For this exercise we take 6 tin-doped crystals and tabulate their maximum atomic spin moment and maximum gap near the Fermi level. Every value was calculated with LDA, using CP2K. Before these calculations were made, each structure was relaxed using r2SCAN.

```
crystal      crystal structure                             defect  max. spin moment of an atom (μB)  max. gap near the Fermi level (eV)
Ga2TeS2                 I4_1md         Sn-doped, cell of 30 atoms                               0.4                                0.66
Ga2SeS2                 I4_1md         Sn-doped, cell of 30 atoms                               0.3                                0.85
Al5In2As4P3                R3m         Sn-doped, cell of 42 atoms                               0.3                                0.90
PbSb2S3O3                   Cm         Sn-doped, cell of 27 atoms                               0.4                                1.17
ScAlO3                     R3c         Sn-doped, cell of 40 atoms                               0.6                                3.22
BN                           –  Sn-doped, sheet, cell of 32 atoms                               0.5                                3.69
```

Crystals with a larger maximum atomic spin moment tend, on the whole, to have a larger maximum gap near the Fermi level as well. Compare Sn-doped Ga2TeS2 with Sn-doped Al5In2As4P3. The maximum atomic spin moment of Sn-doped Ga2TeS2 is larger (0.4 μB against 0.3 μB), while its maximum gap near the Fermi level is smaller (0.66 eV against 0.90 eV).